The table lists the minimum direct gap and effective hole mass of 10 sheets that contain selenium, calculated with LDA in GPAW. All structures had been relaxed with rev-vdW-DF2 prior to these calculations.

| crystal | form | minimum direct gap (eV) | hole mass (mₑ) |
|---|---|---|---|
| MoTeSe | 3 layers | 1.22 | 0.80 |
| ZnSnSeS | 3 layers | 1.10 | 1.62 |
| Ge2TeSe | 3 layers | 0.44 | 0.29 |
| Sn4Te2SeS | single layer | 0.72 | 0.34 |
| Ge4TeSeS2 | 2 layers | 0.88 | 0.52 |
| ScGe2SbSe5 | single layer | 0.74 | 0.26 |
| Mo2SeS3 | 2 layers | 1.46 | 1.44 |
| Sn2TeSe | single layer | 0.47 | 0.10 |
| GeSnSeS | 3 layers | 1.02 | 0.55 |
| WTeSe | single layer | 1.37 | 0.45 |

The largest effective hole mass belongs to ZnSnSeS (1.62 mₑ), the smallest to Sn2TeSe (0.10 mₑ). A larger minimum direct gap mostly goes with a larger effective hole mass. Compared with ZnSnSeS, WTeSe has a larger minimum direct gap, 1.37 eV against 1.10 eV, and nevertheless a smaller effective hole mass, 0.45 mₑ against 1.62 mₑ. The 6 crystals that contain tellurium have a mean effective hole mass of 0.42 mₑ, the others one of 0.97 mₑ.